### Data on distance to the site's neighbours, change in volume per atom and density of states near the Fermi level for point defects in crystals that contain silicon

Calculations with PBE in the unnamed plane-wave code supplied the distance to the site's neighbours, change in volume per atom and density of states near the Fermi level shown here for 7 point defects in crystals that contain silicon.

```
crystal,crystal structure,defect,mean distance to neighbours (Å),change in volume (%),DOS within 0.4 eV of the Fermi level (states/eV per atom)
NiSi,Pnma,6.25% Au,2.607,2.53,0.306
TaSiC2,P3m1,"P-doped, cell of 48 atoms",2.203,2.08,0.170
NiSi2,fluorite,"As-doped, cell of 24 atoms",2.428,1.86,0.291
TaSi4C5,P3m1,"In-doped, cell of 70 atoms",2.183,1.26,0.198
Ni4Si3Ge,Pm,"As-doped, cell of 32 atoms",2.522,1.05,0.328
Si9Sn5,R3m,"Ga-doped, cell of 42 atoms",2.553,0.25,0.095
TiWSi2,P-6m2,"Mn-doped, cell of 36 atoms",2.471,-1.13,0.542
```

In this set, knowing the distance to the site's neighbours of a crystal says little about its density of states near the Fermi level. At 0.542 states/eV per atom, the density of states near the Fermi level of Mn-doped TiWSi2 is the highest listed. Ga-doped Si9Sn5 sits at the other end with 0.095 states/eV per atom.